A table of band gap and elastic constant C13 for crystals of four elements

The band gap and elastic constant C13 of 15 crystals of four elements fill the table below. None of these numbers is measured. The unnamed code computes them all with HSE06.

```
crystal      structure  band gap (eV)  C13 (GPa)
Ba6SiGeO2       P4/mmm           0.00         22
Sr2NiCuP2        P-6m2           0.00         35
SrCuAgGe2        I-4m2           0.00         52
Ca3MgC4N8         R-3m           4.80         54
Ga2CuPSe2        I-4m2           1.28         55
Ga2CuPS2         I-4m2           1.59         62
SrCuPdGe2        I-4m2           0.00         64
Al3CuP2S2        P-4m2           2.27         65
YInCO           P6_3mc           1.99         82
YGaCO           P6_3mc           2.49         98
Zr3Al3NiCu2      P-62m           0.00        102
TiAlWC           P-3m1           0.00        122
Al4Co2CuRu      I4/mmm           0.00        131
HfZn2SiO6           R3           5.35        145
VMoSi2C4          P3m1           0.00        147
```

The elastic constant C13 ranges from 22 GPa for Ba6SiGeO2 up to 147 GPa for VMoSi2C4. Knowing the elastic constant C13 of a crystal here tells us little about its band gap. Split the table in two: 3 crystals contain germanium and average an elastic constant C13 of 46 GPa, and the remaining ones average 92 GPa. With an elastic constant C13 of 54 GPa against 55 GPa, Ca3MgC4N8 and Ga2CuPSe2 look alike, yet their band gaps differ clearly: 4.80 eV for Ca3MgC4N8, 1.28 eV for Ga2CuPSe2.